This table lists the formation energy, density and volume per atom of 7 crystals that contain fluorine, as calculated with PET-MAD-S 1.6 in UPET 0.3.1. Mean atomic masses in the table follow from the formulas and are not results of the calculations.

| crystal | formation energy (eV/atom) | density (g/cm³) | mean atomic mass (u) | volume per atom (Å³) |
|---|---|---|---|---|
| PbF2 (Pnma) | −2.59 | 8.44 | 81.7 | 16.087 |
| LuAgPF (R3m) | −1.72 | 8.37 | 83.2 | 16.515 |
| LaBiTe2F2 (P3m1) | −2.02 | 6.45 | 106.8 | 27.512 |
| ScInTl2F6 (Fm-3m) | −2.83 | 6.00 | 68.3 | 18.887 |
| Ba4HCl4F3 (I-42m) | −3.22 | 4.42 | 62.4 | 23.438 |
| CsRbSnI5F (Imm2) | −1.46 | 4.29 | 110.1 | 42.641 |
| Sc4N3F3 (C2) | −2.80 | 3.61 | 27.9 | 12.836 |

Mean atomic mass and formation energy tend to rise together here: a higher formation energy mostly comes with a higher mean atomic mass. Against the tendency, LuAgPF has a higher formation energy than LaBiTe2F2 (−1.72 eV/atom against −2.02 eV/atom) and still a mean atomic mass that is lower, 83.2 u against 106.8 u. ScInTl2F6 and Sc4N3F3 have nearly the same formation energy (−2.83 eV/atom and −2.80 eV/atom) but clearly different mean atomic mass, 68.3 u against 27.9 u.